Computed Fermi velocity and density of states near the Fermi level of selected crystals of two elements

Below are the Fermi velocity and density of states near the Fermi level of 9 crystals of two elements. They were calculated, not measured. The method was vdW-DF-cx, and the program was VASP. Structures were not relaxed in this step. They had been relaxed beforehand with r2SCAN.

```
crystal   structure  mean Fermi velocity (×10⁵ m/s)  DOS within 0.2 eV of the Fermi level (states/eV per atom)
NiRu         P4/mmm                            3.83                                                        1.3
HfAl           Cmcm                            4.61                                                        0.6
PtRu         P4/mmm                            4.68                                                        1.4
MoB2         P6/mmm                            6.43                                                        0.5
Au2Pt          Immm                            7.65                                                        0.4
YGa3     Cu3Au type                            7.67                                                        0.4
Au3Pd        I4/mmm                            9.06                                                        0.3
HfN       rock salt                           10.91                                                        0.3
InAg3    Cu3Au type                           12.41                                                        0.3
```

InAg3 has the highest Fermi velocity of the table, 12.41 ×10⁵ m/s. NiRu has the lowest, 3.83 ×10⁵ m/s. Where the Fermi velocity is higher, the density of states near the Fermi level is mostly lower. Compare PtRu with NiRu. PtRu has the higher Fermi velocity of the two, 4.68 ×10⁵ m/s against 3.83 ×10⁵ m/s. Its density of states near the Fermi level is still higher, 1.4 states/eV per atom against 1.3 states/eV per atom. This pair is an exception. The Fermi velocity is almost equal for HfAl and PtRu, at 4.61 ×10⁵ m/s and 4.68 ×10⁵ m/s. The density of states near the Fermi level is not. It is 0.6 states/eV per atom for HfAl and 1.4 states/eV per atom for PtRu.